The table below lists band gap, maximum zone-centre phonon frequency without LO shift, isotopically pure lattice thermal conductivity at 300 K and formation energy for 9 crystals that contain phosphorus, all calculated with r2SCAN in VASP 6.6.1.

| crystal | structure | band gap (eV) | max. phonon at Γ, no LO shift (cm⁻¹) | lattice thermal conductivity at 300 K, single isotopes (W/(m K)) | formation energy (eV/atom) |
|---|---|---|---|---|---|
| CsCdP | P4/nmm | 0.7 | 244.4 | 2.2 | -0.46 |
| RbCdP | P4/nmm | 0.9 | 247.4 | 2.7 | -0.45 |
| CsMg4P3 | P4/mmm | 1.8 | 367.0 | 3.6 | -0.81 |
| In3P2N | I-4m2 | 0.0 | 425.9 | 28.3 | -0.16 |
| Al2InBiP2 | Cm | 0.9 | 433.1 | 15.7 | -0.36 |
| Al2InSbP2 | Cm | 1.4 | 435.4 | 22.6 | -0.45 |
| Al2InAsP2 | Cm | 1.8 | 440.4 | 26.2 | -0.59 |
| AlSiP | R3m | 1.4 | 499.9 | 88.0 | -0.44 |
| Al3AsPN | Imm2 | 0.9 | 534.9 | 25.4 | -0.73 |

Sorting by isotopically pure lattice thermal conductivity at 300 K mostly sorts by maximum zone-centre phonon frequency without LO shift as well: crystals with a higher isotopically pure lattice thermal conductivity at 300 K generally show a higher maximum zone-centre phonon frequency without LO shift. Compare In3P2N with Al2InSbP2: In3P2N has the higher isotopically pure lattice thermal conductivity at 300 K, 28.3 W/(m K) against 22.6 W/(m K), and still its maximum zone-centre phonon frequency without LO shift is lower, 425.9 cm⁻¹ against 435.4 cm⁻¹. The 5 crystals that contain aluminium have a mean isotopically pure lattice thermal conductivity at 300 K of 35.6 W/(m K), against 9.2 W/(m K) for the rest.